**Calculated ionisation energy and band gap of films that contain aluminium**

The table holds calculated ionisation energy and band gap of 11 films that contain aluminium. Method: PBE+D3(BJ). Program: CP2K. The structures used here come from a relaxation with PBEsol. That step came first.

```
crystal           crystal structure    film  ionisation energy (eV)  band gap (eV)
AlGa4P5(100)                  I-4m2   7.7 Å                    5.44            1.2
AlBiO3(11-20)                   R-3   5.0 Å                    5.95            2.7
AlInP2(010)                      Cm   4.0 Å                    5.83            2.1
AlGa4AsP4(100)                 Imm2   5.8 Å                    5.42            0.3
Al4SbAsP2(11-20)                R3m   8.0 Å                    5.20            0.9
Al2O3(001)                     C2/m  10.9 Å                    6.78            2.8
AlN(10-10)                 wurtzite   8.1 Å                    5.71            2.6
AlBN2(11-20)                   P3m1   4.3 Å                    4.92            1.8
GaAlN2(100)                  Pmn2_1   9.4 Å                    5.92            2.5
AlInAg2Se4(100)                 I-4  12.0 Å                    5.73            0.4
AlInO3(100)                    C2/m  12.6 Å                    6.71            2.5
```

Al2O3(001) has the largest band gap in the table, 2.8 eV. The smallest band gap belongs to AlGa4AsP4(100), with 0.3 eV. Sorted by band gap, the crystals show a mostly rising ionisation energy. A crystal with a larger band gap usually has a higher ionisation energy. AlBN2(11-20) does not follow this. Its band gap is larger than that of AlInAg2Se4(100), 1.8 eV against 0.4 eV. Yet its ionisation energy is lower: 4.92 eV against 5.73 eV.